### Results for crystals that contain yttrium: density and density of states near the Fermi level

This table collects density and density of states near the Fermi level for 12 crystals that contain yttrium, all obtained from PBE+D3(BJ) calculations in GPAW 26.7.0.

| crystal | structure | density (g/cm³) | DOS within 0.2 eV of the Fermi level (states/eV per atom) |
|---|---|---|---|
| YTe3 | Cmcm | 6.8 | 0.2 |
| YMoSe3 | P3m1 | 5.5 | 0.5 |
| LaYTe6 | Amm2 | 6.9 | 0.3 |
| Y2C2IBr | Cm | 5.0 | 0.3 |
| YCBr | C2/m | 4.8 | 0.3 |
| YAgNF | P3m1 | 5.7 | 0.3 |
| YScCl2 | P2/m | 3.4 | 1.1 |
| LaYC2I2 | Cm | 5.4 | 0.3 |
| YCI | C2/m | 5.3 | 0.3 |
| YNbTe2Se2 | P-6m2 | 6.5 | 0.8 |
| YSbTe4 | P-6m2 | 6.3 | 0.6 |
| YNbSe4 | P2/m | 5.7 | 0.2 |

The density ranges from 3.4 g/cm³ for YScCl2 to 6.9 g/cm³ for LaYTe6. The density of states near the Fermi level does not follow the density in any clear way here. For the 4 crystals that contain tellurium, the mean density is 6.6 g/cm³, compared with 5.1 g/cm³ for the others.